## Crystals of space group Amm2, volume per atom and effective hole mass from calculation

For 12 crystals of space group Amm2, volume per atom and effective hole mass were computed at the r2SCAN level using GPAW and are summarized in the table. Mean atomic mass is determined by the formula and was not computed.

\begin{tabular}{lrrr}
\hline
crystal & volume per atom (Å³) & hole mass (mₑ) & mean atomic mass (u) \\
\hline
Ga3InAs4 & 24.225 & 0.09 & 77.96 \\
Ga3AlAs4 & 22.914 & 0.15 & 66.98 \\
ZnCd3Te3S & 30.723 & 0.20 & 102.18 \\
Si22SnC & 19.679 & 0.24 & 31.19 \\
Al4SbAs3 & 24.490 & 0.25 & 56.81 \\
SrCa3Zn2As4 & 29.169 & 0.38 & 63.83 \\
PbTiO3 & 12.635 & 0.49 & 60.61 \\
ScNbPb2O6 & 13.966 & 0.62 & 64.83 \\
Hf2SnPbO6 & 14.322 & 0.62 & 77.89 \\
TiGeO3 & 12.180 & 0.71 & 33.70 \\
CaZn3O4 & 13.595 & 0.85 & 37.53 \\
KYSn2O6 & 13.110 & 1.64 & 46.14 \\
\hline
\end{tabular}

The largest volume per atom is found for ZnCd3Te3S, the smallest volume per atom for TiGeO3. In most cases the volume per atom is smaller where the effective hole mass is larger. For SrCa3Zn2As4 and Ga3AlAs4 the trend does not hold: SrCa3Zn2As4 has the larger effective hole mass (0.38 mₑ, 0.15 mₑ for Ga3AlAs4), and its volume per atom of 29.169 Å³ is larger than the 22.914 Å³ of Ga3AlAs4. For the subset of 6 crystals that contain oxygen, the mean volume per atom is 13.301 Å³. For the remaining crystals it is 25.200 Å³.

It is not established by these calculations that all listed crystals can be synthesised, and some of them exist only as models.